# A survey of point defects in crystals that contain zirconium: computed gap between filled and empty levels and outward shift of the neighbours

The table below collects the gap between filled and empty levels and outward shift of the neighbours of 11 point defects in crystals that contain zirconium, all of which were calculated at the PBEsol level with VASP.

```
crystal     crystal structure                                                                 defect  gap between filled and empty levels (eV)  mean outward shift of neighbours (Å)
Mg4ZrTiO8                C2/m                             Mg vacancy (6-fold site), cell of 27 atoms                                       0.3                                  0.20
ZrHfGe2O8                P422                                           Ge vacancy, cell of 23 atoms                                       0.0                                  0.11
ZrTi3O8                    Cm                      Zr-on-Ti antisite (site 2 of 3), cell of 36 atoms                                       2.4                                  0.09
ZrHf3O8                 P-42m                             Hf vacancy (site 1 of 2), cell of 23 atoms                                       0.1                                  0.06
ZrTiPb2O6                Amm2                             O vacancy (next to 2 Zr), cell of 29 atoms                                       0.5                                  0.04
ZrHfTi2O8                  Pm                              O vacancy (site 8 of 8), cell of 23 atoms                                       0.1                                  0.03
ZrSiTe                 P4/nmm                                           Si vacancy, cell of 23 atoms                                       0.0                                  0.02
ZrHf2TiO8                 I-4                      Zr-on-Hf antisite (4-fold site), cell of 24 atoms                                       3.4                                  0.01
Ba3Zr2HfO9               Cmmm                                    Hf-on-Zr antisite, cell of 30 atoms                                       3.3                                 -0.01
ZrSiS                  P4/nmm  Si vacancy, −2.4% biaxial strain in the (001) plane, cell of 23 atoms                                       0.0                                 -0.07
Zr3SiO8                 P-43m                              O vacancy (4-fold site), cell of 47 atoms                                       2.1                                 -0.19
```

No consistent connection between the outward shift of the neighbours and the gap between filled and empty levels emerges from these data.